Survey of change in volume per atom and distance to the site's neighbours in point defects in crystals that contain titanium

For this screening we calculated the change in volume per atom and distance to the site's neighbours of 12 point defects in crystals that contain titanium using CHGNet 0.3.0 as implemented in the chgnet package, and the results are collected in the table.

```
crystal     crystal structure                      defect  change in volume (%)  mean distance to neighbours (Å)
Sr2TiMnO6               Fm-3m  Ni-doped, cell of 40 atoms                   0.7                             2.00
BaSrZrTiO6              F-43m  Fe-doped, cell of 40 atoms                  -1.8                             2.07
Ba2TiSnO6               Fm-3m  Ni-doped, cell of 40 atoms                  -0.6                             2.14
Hf2TiC3                 P-3m1  Mn-doped, cell of 24 atoms                  -1.5                             2.15
ZrTiC2                   R-3m                     14.3% W                   0.2                             2.21
ZrTi2CN2                 P3m1                       25% B                   2.9                             2.27
TiMn2                P6_3/mmc                    12.5% Cr                   1.0                             2.41
Ti5Ge3O              P6_3/mcm  Zr-doped, cell of 36 atoms                   1.5                             2.73
Ti2TaSiC2                P3m1                    16.7% Ga                   0.8                             2.74
HfTiSi4                  C2/m                    12.5% Al                   1.2                             2.75
TiSi2                    Cmcm                      25% Hf                   4.5                             2.76
TiCo2             cubic Laves                    12.5% Zr                   1.9                             2.87
```

TiSi2 with 25% Hf stands out with the largest change in volume per atom in the table (4.5 %), and Fe-doped BaSrZrTiO6 has the smallest change in volume per atom (-1.8 %). Sorting the table by distance to the site's neighbours shows that the change in volume per atom mostly increases along with it, in the sense that a larger distance to the site's neighbours tends to go with a larger change in volume per atom. An exception to this trend shows up with Mn-doped Hf2TiC3 and Ni-doped Sr2TiMnO6. Although Mn-doped Hf2TiC3 has the larger distance to the site's neighbours of the two (2.15 Å against 2.00 Å), its change in volume per atom is smaller, at -1.5 % against 0.7 %. The same happens with Ti2TaSiC2 with 16.7% Ga and ZrTi2CN2 with 25% B. Although Ti2TaSiC2 with 16.7% Ga has the larger distance to the site's neighbours of the two (2.74 Å versus 2.27 Å), its change in volume per atom is smaller, with 0.8 % for Ti2TaSiC2 with 16.7% Ga against 2.9 % for ZrTi2CN2 with 25% B. For the 3 entries that contain silicon, the mean change in volume per atom comes to 2.2 %, while the remaining crystals average 0.5 %.